# Computed band gap, electron affinity and mean nearest-neighbour distance across films with (11-20) faces

Using VASP 6.6.1 with r2SCAN, we obtained the band gap, electron affinity and mean nearest-neighbour distance of 7 films with (11-20) faces, listed below.

```
crystal,crystal structure,film,band gap (eV),electron affinity (eV),mean nearest-neighbour distance (Å)
NaYbS2(11-20),R-3m,7.7 Å,3.01,2.31,2.619
In2SbAs(11-20),R3m,4.5 Å,1.56,3.61,2.651
MgSe(11-20),wurtzite,8.4 Å,3.53,3.07,2.511
In2AsP(11-20),R3m,4.2 Å,1.98,3.49,2.521
InP(11-20),wurtzite,8.4 Å,1.86,3.76,2.517
AlBN2(11-20),P3m1,8.6 Å,3.19,2.12,1.590
MgCd2Te2Se(11-20),P3m1,4.5 Å,2.75,3.18,2.645
```

As a general tendency, the band gap is smaller in crystals whose electron affinity is larger. Compare MgSe(11-20) and NaYbS2(11-20): the electron affinity is larger for MgSe(11-20) (3.07 eV against 2.31 eV), while the band gap of MgSe(11-20) is larger (3.53 eV against 3.01 eV). The 3 crystals that contain indium have a mean band gap of 1.80 eV, compared with 3.12 eV for the rest. At the two ends of the band gap range sit MgSe(11-20), with 3.53 eV, and In2SbAs(11-20), with 1.56 eV.